Here we compare shear modulus, transverse speed of sound and effective electron mass for 19 crystals of four elements. The values come from calculations with PBEsol, run in VASP.

```
crystal,structure,shear modulus (GPa),transverse speed of sound (km/s),electron mass (mₑ)
BaLi2GeSe4,I-42m,18.7,2.0,0.37
GaInCu2O4,R-3m,43.3,2.6,0.47
Sc2AlInN4,P3m1,49.8,3.4,0.25
ZnIn2SeS3,Cm,21.9,2.2,0.16
Mg4ZrSnO8,F-43m,63.4,3.7,0.32
MgZnHF3,Cmcm,38.7,3.2,0.92
Li2TaNbO6,R-3,99.4,4.1,0.61
MgZnCd2O4,P-4m2,27.1,2.2,0.11
Mg2HgTe2S,P3m1,13.3,1.6,0.09
Cd2SiGeP4,I-4,38.6,3.0,0.24
Mg2HgTe2Se,P3m1,12.9,1.6,0.06
Lu2InSbO6,R3,50.4,2.5,1.49
Na3Y2InS6,C2/m,30.0,2.9,0.55
Mg2Hg2Se3S,Fmm2,14.8,1.6,0.09
CsRbIBr,I4/mmm,7.6,1.3,0.29
Be3Cd3SeS5,P3m1,27.2,2.5,0.23
Sr2HfTiO6,P4/mmm,110.1,4.1,0.61
Hf2SiGeO8,Cmm2,126.5,4.0,0.63
Cd5TeSe2S2,I-4m2,15.6,1.7,0.06
```

- Crystals with a higher shear modulus mostly have a higher transverse speed of sound as well. The trend is not strict.
- One exception is Lu2InSbO6 compared with Cd2SiGeP4. The shear modulus of Lu2InSbO6 is higher (50.4 GPa against 38.6 GPa). Its transverse speed of sound, 2.5 km/s, is still lower than the 3.0 km/s of Cd2SiGeP4.
- Group the crystals by whether they contain oxygen. There are 7 that do, with a mean shear modulus of 74.3 GPa. The others have a mean of 24.1 GPa.
- At the top of the range is Hf2SiGeO8, with the highest shear modulus: 126.5 GPa. At the bottom is CsRbIBr, with 7.6 GPa.